### Calculated formation energy, mean nearest-neighbour distance and minimum direct gap of crystals that contain antimony

Below are formation energy, mean nearest-neighbour distance and minimum direct gap of 7 crystals that contain antimony, calculated with RPBE+D3 using VASP 6.6.1. The mean atomic mass follows directly from each formula and is not a result of the calculations.

| crystal | structure | mean atomic mass (u) | formation energy (eV/atom) | mean nearest-neighbour distance (Å) | minimum direct gap (eV) |
|---|---|---|---|---|---|
| Al2SbAs | P-4m2 | 62.66 | -0.2920 | 2.5462 | 0.8 |
| Ag3Bi2SbS6 | P-3m1 | 87.97 | -0.3029 | 2.8026 | 0.8 |
| Al4SbAs3 | P3m1 | 56.81 | -0.3727 | 2.4981 | 0.7 |
| InAlSb2 | R3m | 96.33 | -0.1310 | 2.7254 | 0.4 |
| Li3Sb | P6_3/mmc | 35.65 | -0.6302 | 2.6765 | 2.0 |
| B2SbAs | P-4m2 | 54.58 | 0.2137 | 2.1573 | 0.9 |
| BiSbTe2Se | R3m | 132.98 | -0.2217 | 3.0009 | 0.5 |

The minimum direct gap is largest for Li3Sb and smallest for InAlSb2, at 2.0 eV and 0.4 eV respectively. On the whole, minimum direct gap runs against mean atomic mass: where the mean atomic mass is higher, the minimum direct gap tends to be smaller. The trend does not hold for Ag3Bi2SbS6 and Al4SbAs3. Although the mean atomic mass of Ag3Bi2SbS6 is higher (87.97 u versus 56.81 u), its minimum direct gap is larger (0.8 eV versus 0.7 eV).